### Point defects in crystals that contain carbon, calculated density of states near the Fermi level and outward shift of the neighbours

The table below lists the density of states near the Fermi level and outward shift of the neighbours of 7 point defects in crystals that contain carbon, all calculated with r2SCAN in VASP.

```
crystal      crystal structure                                               defect  DOS within 0.4 eV of the Fermi level (states/eV per atom)  mean outward shift of neighbours (Å)
Zr3Ta3Al2C4              P-3m1           Zr vacancy (6-fold site), cell of 35 atoms                                                      0.319                                 0.075
NbMoC2                    Pmm2  C vacancy (next to 4 Mo and 2 Nb), cell of 31 atoms                                                      0.515                                 0.050
Ti2TaNbC4                  R3m    Nb-on-Ti antisite (site 2 of 2), cell of 32 atoms                                                      0.291                                 0.019
TaNbC2                  P4/mmm                         Nb vacancy, cell of 31 atoms                                                      0.312                                 0.013
TiTaCN                  P4/mmm                    C-on-N antisite, cell of 32 atoms                                                      0.329                                −0.040
Si7C                     P-4m2           Si vacancy (site 1 of 4), cell of 31 atoms                                                      0.165                                −0.203
Si3C                      P3m1           Si vacancy (site 1 of 9), cell of 35 atoms                                                      0.140                                −0.457
```

By and large, the outward shift of the neighbours rises with the density of states near the Fermi level. Crystals whose density of states near the Fermi level is higher tend to have an outward shift of the neighbours that is larger. The C-on-N antisite in TiTaCN goes against this: its density of states near the Fermi level is higher than that of the Nb-on-Ti antisite in Ti2TaNbC4 (0.329 states/eV per atom against 0.291 states/eV per atom), yet its outward shift of the neighbours is smaller (−0.040 Å against 0.019 Å). The highest density of states near the Fermi level in the table belongs to the C vacancy in NbMoC2 (0.515 states/eV per atom), and the lowest to the Si vacancy in Si3C (0.140 states/eV per atom).